Results for point defects in crystals that contain silicon: change in volume per atom and distance to the site's neighbours

For 21 point defects in crystals that contain silicon, the table lists change in volume per atom and distance to the site's neighbours. These are calculated values, obtained with PBE in the unnamed plane-wave code.

| crystal | crystal structure | defect | change in volume (%) | mean distance to neighbours (Å) |
|---|---|---|---|---|
| Si2Ge13Sn | P3m1 | 2.56% In | 0.94 | 2.6179 |
| WMoSi4 | P2 | Ta-doped, cell of 36 atoms | 0.60 | 2.6509 |
| CoSi | P2_13 | Fe-doped, cell of 32 atoms | 0.12 | 2.5352 |
| LuScSi2O7 | C2 | N-doped, cell of 33 atoms | 0.83 | 1.7162 |
| Si2Ge3Sn | Cm | Al-doped, cell of 36 atoms | 0.08 | 2.5142 |
| Si4SnC5 | I-4m2 | In-doped, cell of 50 atoms | 0.07 | 2.1821 |
| La2FeCoSi2 | P-4m2 | Ga-doped, cell of 24 atoms | 0.72 | 2.4466 |
| MoSiGe | Pmn2_1 | 25% Al | -0.12 | 2.7487 |
| Si6GeC5 | Cm | 5.56% Ga | 0.33 | 1.9810 |
| SiC | P6_3mc | 2.78% N | -0.27 | 1.9227 |
| SiGe6 | C2/m | Ga-doped, cell of 28 atoms | 0.06 | 2.4604 |
| SiGe4Sn | P3m1 | Al-doped, cell of 24 atoms | 0.39 | 2.5051 |
| Si4GeSn | P3m1 | As-doped, cell of 24 atoms | 1.03 | 2.5163 |
| PtSi | Pnma | Ir-doped, cell of 32 atoms | -0.52 | 2.6679 |
| SiO2 | rutile | F-doped, +1% biaxial strain in the (001) plane, cell of 24 atoms | 2.45 | 1.9694 |
| SiSn3C4 | Amm2 | 25% B | -1.61 | 1.8418 |
| CaSi2 | R-3m | Sr-doped, cell of 24 atoms | 1.38 | 3.1353 |
| Si5GeN8 | Pm | C-doped, cell of 28 atoms | 1.27 | 1.8311 |
| MoSiC2 | P3m1 | 11.1% Nb | 0.57 | 2.1130 |
| ZrSi2 | Cmcm | 12.5% Ge | 1.17 | 2.7370 |
| Si3Ge5Sn2 | R3m | In-doped, cell of 30 atoms | -0.33 | 2.6479 |

The distance to the site's neighbours is largest for Sr-doped CaSi2, at 3.1353 Å, and smallest for N-doped LuScSi2O7, at 1.7162 Å. There is no obvious link between the distance to the site's neighbours and the change in volume per atom here. Averaged over the 5 crystals that contain carbon, the distance to the site's neighbours is 2.0081 Å. For the others it is 2.4813 Å. Compare Si6GeC5 with 5.56% Ga and F-doped SiO2: nearly equal in distance to the site's neighbours (1.9810 Å, 1.9694 Å), yet clearly apart in change in volume per atom (0.33 %, 2.45 %).